**A comparison of Fermi velocity and density of states near the Fermi level across crystals that contain niobium**

Calculations with PBEsol in GPAW 26.7.0 provide the Fermi velocity and density of states near the Fermi level of the 7 crystals that contain niobium shown in the table below. These calculations start from structures that had already been relaxed with PBE. The column of mean atomic mass is obtained from the formula of each crystal rather than from the calculations.

| crystal | mean Fermi velocity (×10⁵ m/s) | DOS within 0.2 eV of the Fermi level (states/eV per atom) | mean atomic mass (u) |
|---|---|---|---|
| Ta3Nb (Cmmm) | 4.48 | 1.44 | 159 |
| NbBiTe2 (P-3m1) | 3.48 | 0.93 | 139 |
| YHf2Nb (Pmm2) | 2.68 | 1.02 | 135 |
| LuHfNbAl (Pmm2) | 2.52 | 1.30 | 118 |
| HfNbGe2 (R-3m) | 3.95 | 0.58 | 104 |
| NbAlRu2 (P4/mmm) | 4.24 | 0.31 | 81 |
| NbMoN2 (P3m1) | 3.13 | 0.61 | 54 |

At the extremes of the table are Ta3Nb, whose Fermi velocity of 4.48 ×10⁵ m/s is the highest Fermi velocity listed, and LuHfNbAl, whose Fermi velocity of 2.52 ×10⁵ m/s is the lowest Fermi velocity. The Fermi velocity and the density of states near the Fermi level show no discernible correlation here. A mean Fermi velocity of 3.05 ×10⁵ m/s is found for the 3 crystals that contain hafnium, as against 3.83 ×10⁵ m/s for the rest of the table.